# Calculated mean nearest-neighbour distance, density of states near the Fermi level and surface energy of films with (110) faces that contain iridium

Listed here are mean nearest-neighbour distance, density of states near the Fermi level and surface energy for 10 films with (110) faces that contain iridium. They were obtained from calculations with GPAW 26.7.0 at the PBEsol level.

| crystal | crystal structure | film | mean nearest-neighbour distance (Å) | DOS within 0.2 eV of the Fermi level (states/eV per atom) | surface energy (J/m²) |
|---|---|---|---|---|---|
| LiGa2Ir(110) | Heusler | 10.6 Å | 2.5617 | 0.403 | 1.2 |
| Ir(110) | fcc | 16.3 Å | 2.6472 | 1.140 | 3.3 |
| LiBeCuIr(110) | F-43m | 5.9 Å | 2.3347 | 0.423 | 1.6 |
| Mn2AuIr(110) | P4/mmm | 4.0 Å | 2.6446 | 0.927 | 2.0 |
| IrRu(110) | P4/mmm | 11.4 Å | 2.6079 | 1.182 | 3.5 |
| AlIr(110) | CsCl type | 4.2 Å | 2.5831 | 0.747 | 2.4 |
| IrO2(110) | Pa-3 | 3.4 Å | 1.8818 | 0.320 | 2.0 |
| CuIr(110) | P4/mmm | 15.0 Å | 2.5997 | 1.607 | 2.5 |
| Ta2NbIr(110) | Heusler | 9.0 Å | 2.6924 | 0.776 | 2.8 |
| AlGaIrRu(110) | P4mm | 6.3 Å | 2.5519 | 0.934 | 2.2 |

Of the crystals listed, IrRu(110) has the highest surface energy, at 3.5 J/m², and LiGa2Ir(110) the lowest, at 1.2 J/m². Crystals with a higher surface energy tend to have a higher density of states near the Fermi level as well, though not in every case. The tendency does not hold for Ir(110) compared with CuIr(110). With a higher surface energy (3.3 J/m², against 2.5 J/m² for CuIr(110)), Ir(110) has a lower density of states near the Fermi level, 1.140 states/eV per atom against 1.607 states/eV per atom.